Table of elastic constant C11, effective electron mass and elastic constant C44 for crystals that contain antimony

The elastic constant C11, effective electron mass and elastic constant C44 of 9 crystals that contain antimony were obtained from PBEsol calculations run in the unnamed plane-wave code, and the results are tabulated here.

```
crystal    structure  C11 (GPa)  electron mass (mₑ)  C44 (GPa)
NaSbTe2         P3m1         35               0.161       3.26
K5Ba2Sb3      I4/mmm         28               0.176       8.74
K5Sr2Sb3      I4/mmm         33               0.159      11.20
LiSbSe2         R-3m         90               0.167      24.23
CaMg2Sb2       P-3m1         83               0.295      29.94
Ca6BiSbN2      Fm-3m        130               0.128      52.21
Sn2Sb2O7       Fd-3m        277               0.385      69.52
Li7SbO6           R3        159               0.651      71.40
Mn2Sb2O7       Fd-3m        313               1.088      85.58
```

In most cases, a higher elastic constant C44 went with a larger effective electron mass. Ca6BiSbN2 and K5Ba2Sb3 went against this. With an elastic constant C44 of 52.21 GPa, Ca6BiSbN2 exceeded K5Ba2Sb3, at 8.74 GPa, yet the effective electron mass of Ca6BiSbN2 was 0.128 mₑ and thus smaller than the 0.176 mₑ of K5Ba2Sb3. Splitting the table into the 3 crystals that contain oxygen and the rest gave mean effective electron masses of 0.708 mₑ and 0.181 mₑ.